# Crystals with the wurtzite structure: band gaps

We calculated the band gaps of 10 crystals with the wurtzite structure with WC, using FLEUR, and collected the results in the table below. The crystal structures used here had been relaxed beforehand with PBE. The mean atomic mass in the table comes straight from the formula, not from the calculations.

<table>
<tr><th>crystal</th><th>band gap (eV)</th><th>mean atomic mass (u)</th></tr>
<tr><td>HgTe</td><td>0.000</td><td>164.1</td></tr>
<tr><td>InSb</td><td>0.000</td><td>118.3</td></tr>
<tr><td>InAs</td><td>0.000</td><td>94.9</td></tr>
<tr><td>InP</td><td>0.374</td><td>72.9</td></tr>
<tr><td>CdS</td><td>0.968</td><td>72.2</td></tr>
<tr><td>InN</td><td>0.000</td><td>64.4</td></tr>
<tr><td>AlAs</td><td>1.607</td><td>51.0</td></tr>
<tr><td>SiGe</td><td>0.311</td><td>50.4</td></tr>
<tr><td>BP</td><td>0.946</td><td>20.9</td></tr>
<tr><td>MgO</td><td>3.302</td><td>20.2</td></tr>
</table>

On the whole, the band gap goes down as the mean atomic mass goes up: where the mean atomic mass is higher, the band gap is mostly smaller. For CdS against SiGe it works the other way: the higher mean atomic mass belongs to CdS (72.2 u against 50.4 u), but the band gap of CdS is larger (0.968 eV against 0.311 eV). The same happens with InP and InN. The mean atomic mass of InP, at 72.9 u, is higher than the 64.4 u of InN, but the band gap of InP is larger, at 0.374 eV against 0.000 eV. The mean band gap is 0.093 eV for the group of 4 crystals that contain indium, against 1.189 eV outside that group.